Poisson's ratio, elastic constant C11, elastic constant C44 and elastic constant C33 of crystals that contain tellurium

We calculate the Poisson's ratio, elastic constant C11, elastic constant C44 and elastic constant C33 of 17 crystals that contain tellurium with r2SCAN, using VASP 6.6.1, and collect the results in the table below.

| crystal | Poisson's ratio | C11 (GPa) | C44 (GPa) | C33 (GPa) |
|---|---|---|---|---|
| Sn3TeSeS (P3m1) | 0.2707 | 81.4 | 22 | 31.5 |
| Cd2HgTe3 (I-4m2) | 0.3437 | 63.3 | 20 | 51.0 |
| AlAgHg2Te4 (I-42m) | 0.3396 | 56.8 | 22 | 54.0 |
| Cd2TeS (I-42d) | 0.3575 | 61.3 | 23 | 61.4 |
| Cd4TeSe2S (P-42m) | 0.3658 | 61.9 | 22 | 62.7 |
| In4GeSb2Te (I-42m) | 0.2864 | 62.1 | 28 | 62.9 |
| MgTe (R3m) | 0.3400 | 57.7 | 12 | 63.1 |
| Pb3TeSeS (P3m1) | 0.2595 | 85.9 | 43 | 71.5 |
| MgHg2Te2S (P3m1) | 0.3612 | 64.4 | 12 | 72.0 |
| Hg2TeSe (R3m) | 0.3636 | 66.4 | 11 | 72.1 |
| AlAuTe2 (I-42d) | 0.3340 | 74.1 | 28 | 72.1 |
| In3AuP2Te2 (P-4m2) | 0.3285 | 90.2 | 29 | 78.0 |
| Cd2TeS (P3m1) | 0.3579 | 68.6 | 13 | 80.2 |
| Cd2TeS (R3m) | 0.3414 | 65.8 | 13 | 80.3 |
| Al3CuAs2Te2 (P-4m2) | 0.2821 | 121.0 | 41 | 96.1 |
| GeSnTe2 (P4/mmm) | 0.2016 | 90.1 | 23 | 141.6 |
| Ge2TeS (P4/mmm) | 0.1941 | 115.4 | 28 | 169.5 |

With 0.3658, Cd4TeSe2S tops the table in Poisson's ratio, and Ge2TeS comes last with 0.1941. In most cases, the crystal with the higher Poisson's ratio has the lower elastic constant C44. The tendency does not hold for Cd4TeSe2S and MgTe. With a Poisson's ratio of 0.3658, Cd4TeSe2S exceeds MgTe (0.3400) in this respect, but its elastic constant C44 of 22 GPa is higher than that of MgTe, which is 12 GPa. Although the Poisson's ratio of In4GeSb2Te (0.2864) is close to that of Al3CuAs2Te2 (0.2821), the two differ clearly in elastic constant C44, with 28 GPa and 41 GPa.